The table below lists ionisation energy and electron affinity for 7 films with (010) faces. These are calculated values, obtained with PW91 using SIESTA. All structures used here come from an earlier relaxation with PBE.

```
crystal          crystal structure    film  ionisation energy (eV)  electron affinity (eV)
CoP2(010)                   P2_1/c  11.1 Å                    5.17                     5.0
GeSe2(010)                    Fdd2  16.1 Å                    5.68                     4.7
HfVO4(010)                      Pc  14.8 Å                    4.65                     4.5
Ba6SiGeI4(010)                Fdd2   3.6 Å                    1.91                     1.0
Ge2SnTe2Se(010)                 Cm   6.3 Å                    4.86                     4.0
BaAu2PbO4(010)                C2/m   3.8 Å                    5.24                     4.7
Ti2N2O(010)                 Cmc2_1   6.1 Å                    4.50                     2.4
```

In most cases, a crystal whose ionisation energy is higher also has an electron affinity that is larger. The trend does not hold everywhere. GeSe2(010) has a higher ionisation energy than CoP2(010) (5.68 eV vs. 5.17 eV), and still its electron affinity (4.7 eV) is smaller than that of CoP2(010) (5.0 eV). The electron affinity is largest for CoP2(010), with 5.0 eV, and smallest for Ba6SiGeI4(010), with 1.0 eV.